Films with (001) faces that contain aluminium: mean nearest-neighbour distance and surface energy

This table holds mean nearest-neighbour distance and surface energy for 12 films with (001) faces that contain aluminium, each obtained from MEAM calculations run in LAMMPS.

```
crystal,crystal structure,film,mean nearest-neighbour distance (Å),surface energy (J/m²)
Al(001),fcc,12.1 Å,2.860,0.848
Al2CoNi(001),P2_1,4.6 Å,2.294,1.444
MgAl4(001),C2/m,18.7 Å,2.857,0.802
AlCo(001),P2_13,9.1 Å,2.329,1.689
AlN(001),rock salt,12.2 Å,2.045,1.576
AlPd8(001),I4/mmm,5.8 Å,2.667,1.750
AlPt(001),P2_13,9.7 Å,2.498,1.403
MgAl(001),Fd-3m,10.6 Å,2.922,0.713
Al2Ni(001),Immm,16.0 Å,2.536,1.125
Al4Ni3(001),C2/m,6.2 Å,2.465,1.850
Al6Co(001),C2/m,19.0 Å,2.623,0.954
Al4Co3(001),C2/m,13.5 Å,2.368,1.495
```

The mean nearest-neighbour distance is largest for MgAl(001) at 2.922 Å and smallest for AlN(001) at 2.045 Å. The surface energy and the mean nearest-neighbour distance tend to move in opposite directions across the table.

Compare AlPd8(001) with Al2CoNi(001): surface energy 1.750 J/m² and 1.444 J/m², mean nearest-neighbour distance 2.667 Å and 2.294 Å. Here the higher surface energy comes with the larger mean nearest-neighbour distance. Al4Ni3(001) and AlN(001) also go against the tendency. The surface energy of Al4Ni3(001) is higher, 1.850 J/m² compared with 1.576 J/m², while the mean nearest-neighbour distance of Al4Ni3(001) is larger, 2.465 Å compared with 2.045 Å for AlN(001).